## Crystals of two elements, calculated mean nearest-neighbour distance, density of states near the Fermi level and density

Below are mean nearest-neighbour distance, density of states near the Fermi level and density of 8 crystals of two elements, all computed with r2SCAN+SOC in the unnamed plane-wave code.

```
crystal,structure,mean nearest-neighbour distance (Å),DOS within 0.2 eV of the Fermi level (states/eV per atom),density (g/cm³)
Ti2V,Cmcm,2.63,1.212,5.1
NbMo,R-3m,2.73,0.855,9.1
TaN,wurtzite,1.96,0.182,12.5
TiMo8,I4/mmm,2.71,0.492,9.6
Hf2N,CdI2 type,2.26,0.676,13.3
Ni3Ge,P6_3/mmc,2.48,0.644,9.4
LaIn,CsCl type,3.43,0.468,6.8
LaZn,CsCl type,3.25,0.997,6.4
```

By and large, the crystals with the higher density are those with the smaller mean nearest-neighbour distance. NbMo and Ti2V break the pattern. The density of NbMo is higher (9.1 g/cm³ against 5.1 g/cm³), but its mean nearest-neighbour distance is larger (2.73 Å against 2.63 Å).